For this table we calculated the effective electron mass and volume per atom of 13 crystals that contain antimony, using LDA as implemented in SIESTA.

| crystal | electron mass (mₑ) | volume per atom (Å³) |
|---|---|---|
| SrCdSbF (P4/nmm) | 0.189 | 21.603 |
| AlGaSbP (P3m1) | 0.194 | 23.985 |
| InSb2BrO4 (P4/mmm) | 0.223 | 15.328 |
| InBi2SbS6 (R3m) | 0.243 | 23.400 |
| BSbO4 (I4_1/amd) | 0.260 | 9.159 |
| ScAlSb2O6 (Pmm2) | 0.306 | 12.230 |
| Al5Sb2As2P (R3m) | 0.350 | 24.504 |
| SrSb2O6 (P-31m) | 0.385 | 14.415 |
| PbSb2O6 (P-31m) | 0.417 | 14.615 |
| TaSbC2 (R3m) | 0.498 | 17.989 |
| GeSb2O6 (P-31m) | 0.524 | 12.973 |
| Ca2SbI (P3m1) | 0.605 | 36.194 |
| ZrCoSb (half-Heusler) | 1.674 | 17.894 |

Among the crystals in the table, ZrCoSb has the largest effective electron mass at 1.674 mₑ, and SrCdSbF has the smallest at 0.189 mₑ. We see no clear connection between volume per atom and effective electron mass across these crystals. With a volume per atom of 17.989 Å³ for TaSbC2 and 17.894 Å³ for ZrCoSb, the two are almost equal in volume per atom. Their effective electron mass values, 0.498 mₑ and 1.674 mₑ, are not.